Table of maximum shift of a host atom and defect formation energy for hydrogen interstitials

The table lists maximum shift of a host atom and defect formation energy for 10 hydrogen interstitials, calculated with PBEsol in Quantum ESPRESSO.

```
crystal     crystal structure                            defect  max. shift of a host atom (Å)  defect formation energy (eV)
VO2                  P4_2/mnm  H interstitial, cell of 25 atoms                          0.223                        −0.334
Cu                        fcc  H interstitial, cell of 28 atoms                          0.039                         0.319
ZnPt3O6                  Cmmm  H interstitial, cell of 31 atoms                          0.089                         0.361
ScIn2Cu3O6               C2/m  H interstitial, cell of 37 atoms                          0.191                         0.689
CuI                  wurtzite  H interstitial, cell of 37 atoms                          0.906                         0.772
Al2GaIn3N6               P3m1  H interstitial, cell of 37 atoms                          0.452                         1.579
GaP               zinc blende  H interstitial, cell of 33 atoms                          0.480                         1.940
BaZrO3       cubic perovskite  H interstitial, cell of 36 atoms                          0.301                         2.023
ZnAl2O4                spinel  H interstitial, cell of 29 atoms                          0.037                         2.774
K2TaNbO6               P4/mmm  H interstitial, cell of 31 atoms                          0.184                         3.072
```

No clear link between the defect formation energy and the maximum shift of a host atom appears here. The H interstitial in K2TaNbO6 shows the highest defect formation energy here (3.072 eV), while the H interstitial in VO2 shows the lowest (−0.334 eV). All defects are neutral. Their energies refer to atoms exchanged with the pure elements.